# Films with (010) faces that contain tin and their calculated surface energy and mean nearest-neighbour distance

For 10 films with (010) faces that contain tin, I calculated the surface energy and mean nearest-neighbour distance with PBE, using the unnamed code. The values are collected below.

```
crystal,crystal structure,film,surface energy (J/m²),mean nearest-neighbour distance (Å)
InSn(010),Cmme,9.3 Å,0.36,3.25
SnPbTe2(010),C2/m,9.2 Å,0.20,3.03
Na6ZnSn2(010),C2/m,5.5 Å,0.28,2.88
CuSn4(010),Ccce,6.0 Å,0.30,2.76
CuAuSn2(010),Imm2,16.0 Å,0.90,2.67
Ge2SnTe2S(010),Cm,4.2 Å,0.17,2.66
VSn2(010),Fddd,9.5 Å,0.98,2.65
Ge2Sn2C(010),Cm,3.9 Å,0.36,2.25
Sn3PbO8(010),Cmmm,3.5 Å,1.15,2.05
SiGeSnN4(010),P2_1/m,4.7 Å,1.85,1.78
```

Ge2SnTe2S(010) shows the lowest surface energy (0.17 J/m²), and SiGeSnN4(010) the highest (1.85 J/m²). As a rule, though not without exceptions, a higher surface energy goes together with a smaller mean nearest-neighbour distance in this table. This does not hold for InSn(010) and Ge2SnTe2S(010). Although the surface energy of InSn(010) is higher (0.36 J/m² compared with 0.17 J/m²), its mean nearest-neighbour distance is larger (3.25 Å compared with 2.66 Å).